I ran TPSS calculations in VASP 6.6.1 for 9 crystals that contain oxygen. The table gives their maximum atomic spin moment and density of states near the Fermi level.

| crystal | structure | max. spin moment of an atom (μB) | DOS within 0.2 eV of the Fermi level (states/eV per atom) |
|---|---|---|---|
| TaRuPb2O6 | P4/mmm | 0.8 | 0.2 |
| SrTi3O6 | R32 | 1.1 | 0.5 |
| SrRuO3 | cubic perovskite | 1.4 | 0.3 |
| CeVO3 | cubic perovskite | 1.6 | 1.6 |
| CrPbO3 | cubic perovskite | 2.0 | 0.6 |
| PrO | rock salt | 2.1 | 2.6 |
| NdVO3 | cubic perovskite | 3.1 | 1.6 |
| FeO | rock salt | 3.6 | 0.7 |
| MnO | wurtzite | 4.5 | 0.1 |

Density of states near the Fermi level and maximum atomic spin moment don't seem to be related here in any clear way. MnO comes out with the largest maximum atomic spin moment, 4.5 μB. At the other end is TaRuPb2O6, with 0.8 μB.